## Single layers: energy above the bulk, electron affinity, mean nearest-neighbour distance and effective electron mass

Here we compare energy above the bulk, electron affinity, mean nearest-neighbour distance and effective electron mass for 6 single layers. The values come from calculations with r2SCAN+D4, run in VASP.

| crystal | energy above the bulk (J/m²) | electron affinity (eV) | mean nearest-neighbour distance (Å) | electron mass (mₑ) |
|---|---|---|---|---|
| AlSe | 0.18 | 3.37 | 2.45 | 0.348 |
| GaSe | 0.23 | 3.51 | 2.45 | 0.167 |
| Tl2O | 0.28 | 3.78 | 2.54 | 0.141 |
| Bi2Te3 | 0.25 | 4.34 | 3.10 | 0.107 |
| Sb2TeSe2 | 0.27 | 4.59 | 2.87 | 0.117 |
| Sb2S3 | 0.24 | 5.03 | 2.70 | 0.167 |

The largest electron affinity belongs to Sb2S3 (5.03 eV). The smallest electron affinity belongs to AlSe (3.37 eV). Crystals with a larger mean nearest-neighbour distance mostly have a larger electron affinity as well. The trend is not strict. Bi2Te3 goes against this. Its mean nearest-neighbour distance is larger than that of Sb2S3, 3.10 Å against 2.70 Å. Yet its electron affinity is smaller: 4.34 eV against 5.03 eV.